We calculated the mean nearest-neighbour distance and density of 13 crystals of space group I4/mmm with PET-MAD-S 1.6 in UPET, and the results are listed below. The mean atomic mass is not a result of the calculations. It follows directly from the formula.

```
crystal,mean nearest-neighbour distance (Å),density (g/cm³),mean atomic mass (u)
Sr2CaCl6,2.792,2.72,48
Cs2RbI3,3.778,3.62,122
Mg3ZnSe2S2,2.648,3.99,45
Ba3Zr2S7,2.697,4.21,68
Ca2Bi,3.270,4.87,96
Mg5Zn3O8,2.107,4.89,28
Sb2TeS2,2.858,5.64,87
BaO2,1.881,5.68,56
Cr2Al,2.444,5.87,44
Al3Mo2,2.584,5.89,55
ZrTi2N3,2.102,6.00,38
LaRu2As2,2.601,8.55,98
ZrAu2,2.907,14.19,162
```

As a rule of thumb, the mean nearest-neighbour distance tends to be larger where the mean atomic mass is higher. There are exceptions. Not every crystal fits, though. BaO2 has a higher mean atomic mass than Mg3ZnSe2S2 (56 u against 45 u), yet a smaller mean nearest-neighbour distance (1.881 Å against 2.648 Å). No crystal here goes above the mean nearest-neighbour distance of Cs2RbI3, which is 3.778 Å, or below that of BaO2, which is 1.881 Å.